# Computed mean nearest-neighbour distance and formation energy across crystals of space group P3m1 that contain nitrogen

We report the mean nearest-neighbour distance and formation energy of 14 crystals of space group P3m1 that contain nitrogen, calculated at the MACE-MPA-0 level with MACE.

<table>
<tr><th>crystal</th><th>mean nearest-neighbour distance (Å)</th><th>formation energy (eV/atom)</th></tr>
<tr><td>Ta2W2CN3</td><td>2.16</td><td>−0.515</td></tr>
<tr><td>AlB5N6</td><td>1.56</td><td>−1.029</td></tr>
<tr><td>In6Sb2P3N</td><td>2.53</td><td>0.004</td></tr>
<tr><td>Sc4InBN6</td><td>1.98</td><td>−1.064</td></tr>
<tr><td>In6As5N</td><td>2.55</td><td>−0.091</td></tr>
<tr><td>AlIn3PN3</td><td>2.13</td><td>−0.192</td></tr>
<tr><td>Ta2Nb2CN3</td><td>2.20</td><td>−0.917</td></tr>
<tr><td>YAl2GaN4</td><td>1.97</td><td>−1.077</td></tr>
<tr><td>YAl2InN4</td><td>1.99</td><td>−0.926</td></tr>
<tr><td>Ta2Ru2CN3</td><td>2.03</td><td>−0.210</td></tr>
<tr><td>AlB3As2N2</td><td>1.76</td><td>−0.212</td></tr>
<tr><td>Al2InBN4</td><td>1.81</td><td>−0.609</td></tr>
<tr><td>Al6Sb2P3N</td><td>2.33</td><td>−0.357</td></tr>
<tr><td>Ga6Sb2P3N</td><td>2.34</td><td>−0.151</td></tr>
</table>

Among these crystals, In6Sb2P3N has the highest formation energy (0.004 eV/atom) and YAl2GaN4 the lowest (−1.077 eV/atom). As a general tendency, the mean nearest-neighbour distance is larger in crystals whose formation energy is higher. An exception appears for AlB3As2N2 and Ta2Nb2CN3, where AlB3As2N2 has the higher formation energy (−0.212 eV/atom against −0.917 eV/atom) but a smaller mean nearest-neighbour distance (1.76 Å against 2.20 Å). For the 4 crystals that contain phosphorus, the formation energy averages −0.174 eV/atom. The other crystals average −0.665 eV/atom.

Not all of these crystals are known to be makeable, since calculations of this kind cannot show that, and some exist only on paper.